## Table of density and volume per atom for crystals that contain titanium

The following table contains calculated density and volume per atom for 12 crystals that contain titanium. The calculations were done with MACE-MPA-0 in MACE. I derived the mean atomic mass from the chemical formula, not from the calculations.

```
crystal        structure  mean atomic mass (u)  density (g/cm³)  volume per atom (Å³)
ZrTi3Si8            Pmm2                 38.29            4.259                14.930
TiO2              P4_2nm                 26.62            4.115                10.741
TiS             wurtzite                 39.96            3.488                19.025
HfTi4Nb2N7           R3m                 46.70            7.559                10.259
SrZrTiSnO6         F-43m                 44.14            5.453                13.441
La2TiCoO6          Fm-3m                 48.06            6.466                12.342
Ti2NbMoC4            R3m                 41.58            6.560                10.525
HfTi2CN2            Imm2                 52.37            8.256                10.535
TiWCN               P3m1                 64.43           10.599                10.095
Ti2CrAl12Mo       P4/mmm                 35.47            3.929                14.989
Ba2SrTi4PbO12     I4/mmm                 47.65            6.195                12.772
La2TiFeO6          Fm-3m                 47.75            6.329                12.529
```

Of the crystals in the table, TiS has the largest volume per atom (19.025 Å³) and TiWCN the smallest (10.095 Å³). In general, the density is lower where the volume per atom is larger, though not in every case.

This does not hold for Ba2SrTi4PbO12 and TiO2. Although the volume per atom of Ba2SrTi4PbO12 is larger (12.772 Å³ compared with 10.741 Å³), its density of 6.195 g/cm³ is higher than the 4.115 g/cm³ of TiO2. The atoms of Ba2SrTi4PbO12 are heavier on average than those of TiO2 (47.65 u against 26.62 u). That is why Ba2SrTi4PbO12 is the denser crystal, despite its larger volume per atom. Separating the 3 crystals that contain nitrogen from the rest gives mean volumes per atom of 10.296 Å³ and 13.477 Å³, respectively. Some of the crystals considered here exist only on paper, and these calculations do not establish whether they can be made.